For 9 films with (010) faces, the minimum direct gap and ionisation energy below were computed with LDA using CP2K 2026.2. Before these calculations, the structures were relaxed using PBE.

```
crystal         crystal structure             film  minimum direct gap (eV)  ionisation energy (eV)
Si2GeC(010)                    Cm            6.9 Å                      0.4                   5.059
Ge2Sb2Te5(010)                 Cm           12.2 Å                      0.6                   4.863
Ge5Te4S(010)                   Cm            4.2 Å                      0.9                   4.968
SiGe(010)                      Cm  7.9 Å, H-capped                      1.2                   4.439
GaIn3Sb4(010)                  Cm            4.6 Å                      1.3                   5.006
Cd3TeSeS(010)                  Cm            6.6 Å                      1.5                   5.749
MgGeN2(010)                Pna2_1           10.0 Å                      2.0                   5.794
MgSn2O3(010)               P2_1/m            4.0 Å                      2.3                   5.074
ZrTiPb2O6(010)               Amm2           12.0 Å                      2.4                   5.668
```

In most pairs of crystals, the one with the higher ionisation energy also has the larger minimum direct gap. Si2GeC(010) goes against this: its ionisation energy is higher than that of SiGe(010) (5.059 eV against 4.439 eV), yet its minimum direct gap is smaller (0.4 eV against 1.2 eV).